Density, volume per atom and density of states near the Fermi level of crystals that contain nickel

The table lists density, volume per atom and density of states near the Fermi level for 8 crystals that contain nickel, calculated with PBEsol in VASP.

```
crystal             density (g/cm³)  volume per atom (Å³)  DOS within 0.2 eV of the Fermi level (states/eV per atom)
CoNiPt2 (R3m)                 16.14                13.061                                                        1.2
Ni2PtRu3 (Cmmm)               13.38                12.737                                                        1.6
Ni2Cu2Ir (I4/mmm)             12.42                11.673                                                        1.4
NiAu3Sn4 (P2/m)               11.18                20.872                                                        0.4
YCoNi4 (Cmmm)                  8.11                13.055                                                        1.2
Al4CoNiRu2 (Cmmm)              7.15                12.412                                                        0.5
Ni2AgPdSi4 (Pm)                6.73                13.691                                                        0.3
MgNi2Si (P6_3/mmc)             5.39                13.079                                                        0.5
```

Volume per atom ranges from 11.673 Å³ for Ni2Cu2Ir to 20.872 Å³ for NiAu3Sn4. A larger volume per atom is mostly accompanied by a lower density of states near the Fermi level.

Compare CoNiPt2 (volume per atom 13.061 Å³, density of states near the Fermi level 1.2 states/eV per atom) with Al4CoNiRu2 (volume per atom 12.412 Å³, density of states near the Fermi level 0.5 states/eV per atom). Here the crystal with the larger volume per atom has the higher density of states near the Fermi level. The volume per atom is almost equal for CoNiPt2 (13.061 Å³) and MgNi2Si (13.079 Å³). The density of states near the Fermi level, however, differs clearly: 1.2 states/eV per atom against 0.5 states/eV per atom.